Below are the calculated formation energy, density, mean nearest-neighbour distance and lattice parameter b of 8 crystals of space group Pnma that contain tin. All values come from PET-OMat-S calculations in UPET 0.3.1.

```
crystal,formation energy (eV/atom),density (g/cm³),mean nearest-neighbour distance (Å),b (Å)
PbSnS3,-0.45,5.6,2.60,3.86
PdSn,-0.52,9.4,2.71,3.90
SnS,-0.46,4.9,2.65,4.01
CsSnBr3,-1.37,4.1,3.09,4.60
CsSnI3,-1.09,4.4,3.32,4.83
Ca2Sn,-0.65,3.5,3.22,5.20
Ni3Sn2,-0.26,9.0,2.54,5.21
SrCaSn,-0.68,3.9,3.30,5.22
```

In this set, CsSnBr3 has the lowest formation energy, −1.37 eV/atom, and Ni3Sn2 the highest, −0.26 eV/atom. The mean nearest-neighbour distance and the formation energy tend to run in opposite directions: a larger mean nearest-neighbour distance usually comes with a lower formation energy. SrCaSn and CsSnBr3 run against this tendency. The mean nearest-neighbour distance is 3.30 Å for SrCaSn and 3.09 Å for CsSnBr3, but the formation energy of SrCaSn, −0.68 eV/atom, is higher than that of CsSnBr3, −1.37 eV/atom.